The table below gives formation energy and lattice parameter a for 13 crystals of space group Fm-3m that contain tantalum. All values were obtained from r2SCAN calculations carried out in the unnamed code.

```
crystal	formation energy (eV/atom)	a (Å)
Ba2TaInO6	-2.980	8.30
Ba2ZrTaO6	-3.376	8.30
Ba2TaAsO6	-2.674	8.29
Ba2HfTaO6	-3.383	8.27
Ba2TaRuO6	-2.747	8.11
Ba2TiTaO6	-3.331	8.10
Ba2TaAlO6	-3.299	7.97
Sr2TaAlO6	-3.373	7.79
K2TaVO6	-2.609	7.78
Ta3Nb	0.009	6.61
TaNb3	0.003	6.61
TiTa3	0.061	6.57
Ti3Ta	0.093	6.53
```

For Ba2TiTaO6 8.10 Å, Ba2ZrTaO6 8.30 Å, Ba2HfTaO6 8.27 Å, which varies one element down a group of the periodic table, the lattice parameter a rises at some steps and falls at others. Crystals with a larger lattice parameter a tend to have a lower formation energy, although the trend is not strict. Ba2TaAsO6 runs against this trend. Its lattice parameter a is larger than that of Sr2TaAlO6 (8.29 Å against 7.79 Å), yet its formation energy is higher (-2.674 eV/atom against -3.373 eV/atom). A mean lattice parameter a of 8.10 Å is found for the 9 crystals that contain oxygen, compared with 6.58 Å for the rest.